This table covers 9 nitrogen interstitials. Its columns give the maximum shift of a host atom and defect formation energy. The numbers come from MACE-MPA-0 calculations run in MACE.

<table>
<tr><th>crystal</th><th>crystal structure</th><th>defect</th><th>max. shift of a host atom (Å)</th><th>defect formation energy (eV)</th></tr>
<tr><td>NbC</td><td>rock salt</td><td>N interstitial, cell of 33 atoms</td><td>0.374</td><td>3.089</td></tr>
<tr><td>WMo</td><td>Cmme</td><td>N interstitial, −1.6% biaxial strain in the (001) plane, cell of 37 atoms</td><td>0.358</td><td>1.457</td></tr>
<tr><td>Pd</td><td>fcc</td><td>N interstitial, cell of 28 atoms</td><td>0.061</td><td>1.397</td></tr>
<tr><td>YPt2</td><td>cubic Laves</td><td>N interstitial, cell of 25 atoms</td><td>0.456</td><td>1.023</td></tr>
<tr><td>Hf7TiC4N4</td><td>Pmm2</td><td>N interstitial, cell of 33 atoms</td><td>0.478</td><td>2.263</td></tr>
<tr><td>Hf2S</td><td>P6_3/mmc</td><td>N interstitial, cell of 25 atoms</td><td>0.089</td><td>-3.215</td></tr>
<tr><td>Zr3Hg</td><td>Pm-3n</td><td>N interstitial, cell of 33 atoms</td><td>0.099</td><td>-2.088</td></tr>
<tr><td>ZrTiN2</td><td>R-3m</td><td>N interstitial, cell of 29 atoms</td><td>0.602</td><td>3.193</td></tr>
<tr><td>TiNbCN</td><td>R3m</td><td>N interstitial, cell of 29 atoms</td><td>0.405</td><td>2.459</td></tr>
</table>

A pattern appears when we sort by maximum shift of a host atom. As the maximum shift of a host atom becomes larger, the defect formation energy mostly becomes higher. Some crystals may break the pattern. The trend has exceptions, and the N interstitial in YPt2 and the N interstitial in NbC are one example. The N interstitial in YPt2 has a larger maximum shift of a host atom than the N interstitial in NbC (0.456 Å versus 0.374 Å). Still, the defect formation energy of the N interstitial in YPt2 is lower (1.023 eV versus 3.089 eV). Let us start with the defect formation energy. The N interstitial in ZrTiN2 has the highest defect formation energy in the table, at 3.193 eV. The N interstitial in Hf2S has the lowest, at -3.215 eV. We treat only neutral defects. The defect energies are given for exchange of atoms with the pure elements.